### Data set of mean nearest-neighbour distance, density of states near the Fermi level, surface energy and work function for films that contain gold

The mean nearest-neighbour distance, density of states near the Fermi level, surface energy and work function given here for 10 films that contain gold were obtained by calculation, using LDA as implemented in GPAW 26.7.0.

```
crystal,crystal structure,film,mean nearest-neighbour distance (Å),DOS within 0.2 eV of the Fermi level (states/eV per atom),surface energy (J/m²),work function (eV)
AuSn2(001),I4/mmm,12.9 Å,2.95,0.38,0.39,4.558
AgAu2Sn(11-20),P-6m2,8.3 Å,2.74,0.30,0.68,4.639
AuSn(11-20),NiAs type,8.6 Å,2.77,0.42,0.87,4.686
InAu3(100),Pmmn,9.4 Å,2.88,0.40,0.98,5.191
AlAu2(110),I4/mmm,4.7 Å,2.71,0.39,0.98,5.130
AuSe(010),C2/m,5.6 Å,2.45,0.48,1.02,5.122
Al2Au(111),antifluorite,6.9 Å,2.55,0.59,1.25,4.553
InCoCuAu(110),F-43m,4.3 Å,2.55,1.15,1.35,4.793
LuAuGe(11-20),P6_3mc,4.3 Å,2.71,0.44,1.50,4.503
Al3CoAu(11-20),P3m1,6.1 Å,2.42,0.46,1.70,4.838
```

There is a tendency, with some exceptions, for the density of states near the Fermi level to be higher in crystals where the surface energy is higher. LuAuGe(11-20) and AuSe(010) go against this tendency. The surface energy of LuAuGe(11-20) (1.50 J/m²) is higher than that of AuSe(010) (1.02 J/m²), yet its density of states near the Fermi level (0.44 states/eV per atom) is lower than the density of states near the Fermi level of AuSe(010) (0.48 states/eV per atom). The highest density of states near the Fermi level in the table belongs to InCoCuAu(110), at 1.15 states/eV per atom. The lowest belongs to AgAu2Sn(11-20), at 0.30 states/eV per atom.